**Calculated density, mean nearest-neighbour distance, formation energy and band gap for crystals that contain lead**

The unnamed code was used to calculate the density, mean nearest-neighbour distance, formation energy and band gap of 14 crystals that contain lead with r2SCAN, and the results were entered in the table.

| crystal | structure | density (g/cm³) | mean nearest-neighbour distance (Å) | formation energy (eV/atom) | band gap (eV) |
|---|---|---|---|---|---|
| Co2SnPb3 | Fmm2 | 11.9 | 2.7858 | 0.339 | 0.00 |
| ThNiPb | P-62m | 12.1 | 2.8476 | -0.393 | 0.00 |
| ZnAu2Sn2Pb | R3m | 10.3 | 2.7796 | -0.095 | 0.00 |
| Si4Ge3SnPb3C5 | Pm | 6.5 | 2.0857 | 0.614 | 0.00 |
| LiOsPb2O6 | Fm-3m | 9.6 | 2.0778 | -1.342 | 0.00 |
| ThFePb | P-62m | 11.7 | 2.9503 | -0.018 | 0.00 |
| HgPb3Se4 | R-3m | 8.5 | 3.0154 | -0.527 | 0.52 |
| SnPb3Te2Se2 | Pm | 7.4 | 2.9973 | -0.508 | 0.65 |
| Pb3Se2S | C2/m | 7.9 | 3.0335 | -0.680 | 0.68 |
| SrPbO2 | P-3m1 | 7.9 | 2.5678 | -1.932 | 1.23 |
| SnPbO3 | P4mm | 9.0 | 2.1389 | -1.572 | 2.00 |
| HfPbO3 | P4/mbm | 10.3 | 2.1974 | -2.745 | 2.63 |
| SrHf2PbO6 | Amm2 | 8.8 | 2.1348 | -3.186 | 4.07 |
| Ca3PbF8 | P4/mmm | 4.6 | 2.3859 | -3.809 | 5.02 |

The crystals with the larger band gap generally had the lower formation energy. An exception was SnPb3Te2Se2: its band gap of 0.65 eV was larger than the 0.00 eV of LiOsPb2O6, yet its formation energy, -0.508 eV/atom, was higher than that of LiOsPb2O6, -1.342 eV/atom.